# Results for films that contain mercury: work function, mean nearest-neighbour distance and band gap

We calculate the work function, mean nearest-neighbour distance and band gap of 11 films that contain mercury with PBEsol, using VASP, and collect the values in the table below.

| crystal | crystal structure | film | work function (eV) | mean nearest-neighbour distance (Å) | band gap (eV) |
|---|---|---|---|---|---|
| LiHg3(0001) | – | 7 Å, Hg at the surface | 4.1 | 3.0381 | 0.0 |
| Nb3Hg2(001) | – | 8 Å, Hg at the surface | 4.6 | 2.8605 | 0.0 |
| MgHg2(101) | I4/mmm | 10.5 Å | 4.2 | 2.9277 | 0.0 |
| LiCu2Hg(0001) | – | 7 Å, Cu at the surface | 3.8 | 2.5309 | 0.0 |
| La3Cu4Hg2(11-20) | – | 8 Å, Cu at the surface | 3.3 | 2.7292 | 0.0 |
| Cd2Hg3(101) | – | 12 Å, Cd at the surface | 4.2 | 3.0752 | 0.0 |
| In2HgTe3(110) | – | 13 Å, Hg at the surface | 4.6 | 2.9819 | 0.0 |
| LaHg2(11-20) | P6/mmm | 10.0 Å | 3.9 | 3.0400 | 0.0 |
| CdHg2Pd(111) | – | 7 Å, Hg at the surface | 4.5 | 2.8536 | 0.0 |
| Na2HgSn(110) | F-43m | 7.6 Å | 2.5 | 3.0324 | 0.0 |
| In2Hg(100) | – | 9 Å, Hg at the surface | 4.1 | 3.1385 | 0.0 |

The table shows no clear relation between the work function and the mean nearest-neighbour distance.